Crystals of space group R3m and their elastic constant C13, elastic constant C12 and mean nearest-neighbour distance

For this table we took 13 crystals of space group R3m and ran PET-MAD-S 1.6 calculations in UPET to get their elastic constant C13, elastic constant C12 and mean nearest-neighbour distance.

| crystal | C13 (GPa) | C12 (GPa) | mean nearest-neighbour distance (Å) |
|---|---|---|---|
| HfVCN | 149 | 159.75 | 2.1504 |
| VGaC2 | 101 | 128.35 | 1.9068 |
| MgRuP2 | 54 | 106.50 | 2.2965 |
| CdPtAs2 | 61 | 99.22 | 2.4506 |
| Al7P3N4 | 85 | 65.56 | 2.0213 |
| ZrHf2AsC | 93 | 57.87 | 2.4558 |
| GaAgSn | 57 | 52.75 | 2.8290 |
| CdHg4S5 | 41 | 50.42 | 2.5618 |
| MgGeSeS | 36 | 46.21 | 2.6597 |
| AlIn4As5 | 33 | 40.76 | 2.5807 |
| NaAsTeSe | 22 | 34.86 | 2.8478 |
| Zn4Te3Se | 28 | 32.33 | 2.5719 |
| Mg3PbTe2Se2 | 32 | 31.66 | 2.8760 |

We saw mean nearest-neighbour distance run against elastic constant C12 in the main, so that a higher elastic constant C12 usually went with a smaller mean nearest-neighbour distance. Take GaAgSn and Zn4Te3Se. GaAgSn had a higher elastic constant C12 (52.75 GPa vs. 32.33 GPa) but a larger mean nearest-neighbour distance (2.8290 Å vs. 2.5719 Å), which went against the trend. Mg3PbTe2Se2 stood out with the largest mean nearest-neighbour distance of the set, 2.8760 Å, and VGaC2 with the smallest mean nearest-neighbour distance, 1.9068 Å.